So what we're looking at is heat capacity at 300 K, band gap and linear thermal expansion coefficient at 300 K for 12 crystals of space group Imm2, all calculated with PBEsol in VASP 6.6.1.

| crystal | isobaric heat capacity at 300 K (J/(K·mol of atoms)) | band gap (eV) | linear thermal expansion at 300 K (×10⁻⁶/K) |
|---|---|---|---|
| SiSn | 22.5 | 0.00 | 3.8 |
| In3Sb2P | 23.8 | 0.00 | 5.1 |
| AlCuPt | 23.9 | 0.00 | 11.6 |
| AlIn2Sb3 | 23.8 | 0.21 | 4.6 |
| In3AsP2 | 23.1 | 0.21 | 4.7 |
| B3SbAs2 | 17.8 | 0.73 | 4.2 |
| Al3Sb2P | 22.2 | 0.77 | 3.6 |
| Sc3AlN4 | 18.4 | 0.77 | 6.8 |
| Ga3AsP2 | 22.4 | 1.30 | 5.4 |
| Al2InP3 | 21.3 | 1.42 | 3.4 |
| Mg4H5F3 | 15.0 | 4.18 | 8.2 |
| Mg4H3F5 | 17.1 | 4.97 | 9.4 |

- Among these crystals, AlCuPt has the largest linear thermal expansion coefficient at 300 K, 11.6 ×10⁻⁶/K, while Al2InP3 has the smallest, 3.4 ×10⁻⁶/K.
- So here the band gap doesn't follow the linear thermal expansion coefficient at 300 K in any obvious way.
- For the linear thermal expansion coefficient at 300 K, the 5 crystals that contain phosphorus give a mean of 4.4 ×10⁻⁶/K, and all the others a mean of 6.9 ×10⁻⁶/K.